The table below lists the volume per atom and lattice parameter b of 7 crystals of space group P2_1/m that contain selenium. I calculate all values with PBE+D3(BJ) in GPAW 26.7.0.

| crystal | volume per atom (Å³) | b (Å) |
|---|---|---|
| BiSbSe2I2 | 31.4 | 4.1573 |
| BiSbTe2Se | 30.6 | 4.2370 |
| In2SeS | 24.4 | 4.0454 |
| Al2SeS | 23.0 | 3.6705 |
| CuSbSe2 | 22.7 | 4.0004 |
| Ga2SeS | 22.3 | 3.7402 |
| WMoSe4 | 20.2 | 3.2767 |

- Crystals with a larger volume per atom mostly have a larger lattice parameter b as well, though not without exception.
- BiSbSe2I2 and BiSbTe2Se go against this: BiSbSe2I2 has the larger volume per atom (31.4 Å³ against 30.6 Å³), yet its lattice parameter b is smaller, 4.1573 Å against 4.2370 Å.
- WMoSe4 has the smallest volume per atom, 20.2 Å³, and BiSbSe2I2 the largest, 31.4 Å³.